**Computed mean nearest-neighbour distance and band gap for crystals of space group I-4m2 that contain arsenic**

Calculations with WC in SIESTA 5.4.2 yield the mean nearest-neighbour distance and band gap of the 9 crystals of space group I-4m2 that contain arsenic in the table.

| crystal | mean nearest-neighbour distance (Å) | band gap (eV) |
|---|---|---|
| In3SbAs2 | 2.69 | 0.000 |
| In2AgAsSe2 | 2.63 | 0.000 |
| Ga2AgAsSe2 | 2.49 | 0.000 |
| In5AsP4 | 2.57 | 0.410 |
| AlGa2As3 | 2.47 | 0.826 |
| Al2AgAsSe2 | 2.48 | 0.887 |
| Sc2AgAsSe2 | 2.58 | 1.018 |
| Al5AsP4 | 2.39 | 1.359 |
| Ga5AsP4 | 2.38 | 1.420 |

A larger band gap mostly goes with a smaller mean nearest-neighbour distance. An exception is Sc2AgAsSe2: its band gap is larger than that of Ga2AgAsSe2 (1.018 eV against 0.000 eV), yet its mean nearest-neighbour distance is larger (2.58 Å against 2.49 Å). Along the series Al5AsP4 2.39 Å, Ga5AsP4 2.38 Å, In5AsP4 2.57 Å, in which one element moves down its group, the mean nearest-neighbour distance does not change in one direction.